Gap between filled and empty levels, outward shift of the neighbours, defect formation energy and maximum shift of a host atom across point defects in crystals that contain zinc

The table lists the gap between filled and empty levels, outward shift of the neighbours, defect formation energy and maximum shift of a host atom of 10 point defects in crystals that contain zinc, calculated with LDA in CP2K 2026.2.

```
crystal      crystal structure                                                                         defect  gap between filled and empty levels (eV)  mean outward shift of neighbours (Å)  defect formation energy (eV)  max. shift of a host atom (Å)
Zn5Cd5Te8S2                 Cm                                     Cd vacancy (site 4 of 5), cell of 39 atoms                                      0.00                                  -0.3                          1.97                           0.35
ZnCd5Te3Se3                 Cm                                     Cd vacancy (site 1 of 5), cell of 35 atoms                                      0.00                                  -0.2                          2.54                           0.47
ZnGeP2                   I-42d                                                   Zn vacancy, cell of 31 atoms                                      0.00                                  -0.2                          2.97                           0.22
ZnCdTe2                   P3m1                                                   Zn vacancy, cell of 35 atoms                                      0.00                                  -0.2                          2.07                           0.35
ZnS                        R3m                                     Zn vacancy (site 5 of 5), cell of 39 atoms                                      0.00                                  -0.1                          2.13                           0.18
Cu2ZnSnS4                I-42m                                                   Cu vacancy, cell of 31 atoms                                      0.00                                  -0.1                          0.86                           0.09
ZnGeSb2                  I-42d                                                   Sb vacancy, cell of 31 atoms                                      0.00                                   0.0                          1.81                           0.52
Mg4ZnCdO6                 P2/m                                      O vacancy (site 3 of 4), cell of 23 atoms                                      0.46                                   0.0                          6.98                           0.03
ZnAl2S4                 spinel                                                   Al vacancy, cell of 27 atoms                                      0.00                                   0.0                          6.42                           0.13
Zn2TeSe                    R3m  Te-on-Se antisite, +0.5% biaxial strain in the (0001) plane, cell of 28 atoms                                      0.65                                   0.1                          0.36                           0.15
```

The highest defect formation energy belongs to the O vacancy in Mg4ZnCdO6, the lowest to the Te-on-Se antisite in Zn2TeSe. The maximum shift of a host atom does not follow the defect formation energy in any clear way here.

Only neutral defects are considered, and atoms are exchanged with the pure elements in computing their energies.